Calculated band gaps for crystals of space group Cm

For 6 crystals of space group Cm, the band gaps were calculated with WC in GPAW and are given in the table. Structures relaxed beforehand with LDA were used. The mean atomic mass is not a calculated result but follows from the formula.

```
crystal,mean atomic mass (u),band gap (eV)
AlGa2P3,43.2,1.478
GaIn2P3,65.4,0.808
Al2Ga3P5,41.8,1.435
Sc2TiSiO7,25.3,4.107
Al2Ga3In3Sb8,98.9,0.000
Zr3HfC2N2,63.0,0.000
```

Crystals with a higher mean atomic mass tend to have a smaller band gap. This does not hold for AlGa2P3 and Al2Ga3P5. The mean atomic mass of AlGa2P3 is higher, 43.2 u against 41.8 u, while its band gap is larger, 1.478 eV against 1.435 eV.